We calculate the bulk modulus, density and Young's modulus of 12 crystals that contain tantalum with PET-OMat-S, using UPET 0.3.1, and collect the results in the table below.

| crystal | structure | bulk modulus (GPa) | density (g/cm³) | Young's modulus (GPa) |
|---|---|---|---|---|
| TaSiC2 | P-6m2 | 189.53 | 8.030 | 118.43 |
| Ta2NbN3 | Pmm2 | 299.91 | 11.809 | 438.43 |
| Ti2TaNbSi8 | C222 | 158.74 | 5.681 | 280.78 |
| TaVO4 | P2_1/c | 205.31 | 7.072 | 255.70 |
| HfTaO4 | P-42_1m | 226.67 | 9.471 | 230.65 |
| Ta4V6SiSn | P-3m1 | 181.36 | 10.504 | 186.83 |
| TaVNi6 | Pmm2 | 214.80 | 10.327 | 231.33 |
| Ta2Nb3N5 | C2/m | 288.73 | 10.735 | 242.13 |
| Ta4NiPt | I422 | 221.48 | 16.172 | 232.11 |
| Ta3Co7W3 | R3m | 234.49 | 14.563 | 281.86 |
| Ta3MoO6 | R3 | 220.89 | 10.461 | 98.60 |
| Ti3TaMn4 | C2/m | 179.20 | 8.335 | 174.57 |

The table shows a tendency for the density to increase with the bulk modulus. A comparison of HfTaO4 and Ta4V6SiSn runs against this tendency. HfTaO4 has the higher bulk modulus of the two (226.67 GPa against 181.36 GPa), while its density (9.471 g/cm³) is lower than that of Ta4V6SiSn (10.504 g/cm³). The 3 crystals that contain silicon have a mean density of 8.072 g/cm³, and the others have one of 10.994 g/cm³.